### Calculated ionisation energy and electron affinity for films that contain tin

Calculations with optB86b-vdW in VASP supplied the ionisation energy and electron affinity for the 8 films that contain tin listed here. Relaxation of the crystal structures preceded these calculations and was carried out with PBE.

```
crystal	crystal structure	film	ionisation energy (eV)	electron affinity (eV)
CdSnTe2(11-20)	R-3m	4.4 Å	5.07	4.3
SiGeSn2(110)	Imm2	12.4 Å, H-capped	4.77	4.2
Sn2PbS3(10-10)	P-3m1	14.5 Å	4.97	4.2
Ge3Sn(11-20)	R3m	8.5 Å, H-capped	4.63	4.0
SiGe2Sn(11-20)	R3m	8.4 Å, H-capped	4.71	3.8
SnPb2S3(010)	P2_1/m	8.4 Å	4.80	3.5
SnS(010)	Pnma	8.0 Å	5.22	4.2
SnO2(001)	rutile	6.5 Å	7.05	6.4
```

- The ionisation energy ranges from 4.63 eV for Ge3Sn(11-20) to 7.05 eV for SnO2(001).
- As a rule, though not without exceptions, the electron affinity rises with the ionisation energy.
- The trend fails for SnPb2S3(010) against Ge3Sn(11-20): SnPb2S3(010) leads in ionisation energy (4.80 eV against 4.63 eV), but its electron affinity is smaller (3.5 eV against 4.0 eV).